## Table of outward shift of the neighbours, gap between filled and empty levels and maximum shift of a host atom for point defects in crystals that contain thorium

Outward shift of the neighbours, gap between filled and empty levels and maximum shift of a host atom of 13 point defects in crystals that contain thorium, from PBEsol calculations in the unnamed plane-wave code.

<table>
<tr><th>crystal</th><th>crystal structure</th><th>defect</th><th>mean outward shift of neighbours (Å)</th><th>gap between filled and empty levels (eV)</th><th>max. shift of a host atom (Å)</th></tr>
<tr><td>ThCl4</td><td>I4_1/amd</td><td>Cl vacancy, cell of 29 atoms</td><td>-0.29</td><td>0.04</td><td>1.543</td></tr>
<tr><td>ThNa2F6</td><td>P-62m</td><td>Na vacancy, cell of 26 atoms</td><td>-0.05</td><td>0.00</td><td>0.554</td></tr>
<tr><td>ThTi2O6</td><td>C2/c</td><td>Th-on-Ti antisite, cell of 36 atoms</td><td>0.20</td><td>2.92</td><td>0.538</td></tr>
<tr><td>ThCs2Cl6</td><td>P-3m1</td><td>Cl vacancy, cell of 26 atoms</td><td>0.10</td><td>0.35</td><td>0.260</td></tr>
<tr><td>ThRbCuS3</td><td>Cmcm</td><td>Cu vacancy, cell of 35 atoms</td><td>0.21</td><td>0.00</td><td>0.230</td></tr>
<tr><td>ThSiO4</td><td>I4_1/amd</td><td>O vacancy, cell of 35 atoms</td><td>-0.19</td><td>2.85</td><td>0.204</td></tr>
<tr><td>Th2CeO6</td><td>Immm</td><td>Ce vacancy, cell of 35 atoms</td><td>0.17</td><td>0.00</td><td>0.183</td></tr>
<tr><td>Th2SiGeO8</td><td>I-4m2</td><td>Si vacancy, cell of 47 atoms</td><td>0.10</td><td>0.05</td><td>0.165</td></tr>
<tr><td>ThHf2O6</td><td>P-31m</td><td>O vacancy, cell of 26 atoms</td><td>0.02</td><td>1.04</td><td>0.095</td></tr>
<tr><td>Th2SeN2</td><td>I4/mmm</td><td>N vacancy, cell of 24 atoms</td><td>0.09</td><td>0.00</td><td>0.093</td></tr>
<tr><td>ThO2</td><td>Pnma</td><td>O vacancy (3-fold site), cell of 23 atoms</td><td>0.06</td><td>0.38</td><td>0.082</td></tr>
<tr><td>ThSO</td><td>P4/nmm</td><td>O vacancy, cell of 23 atoms</td><td>0.06</td><td>0.22</td><td>0.058</td></tr>
<tr><td>ThSeO</td><td>P4/nmm</td><td>O vacancy, cell of 23 atoms</td><td>0.05</td><td>0.38</td><td>0.055</td></tr>
</table>

Gap between filled and empty levels shows no clear dependence on outward shift of the neighbours among these crystals.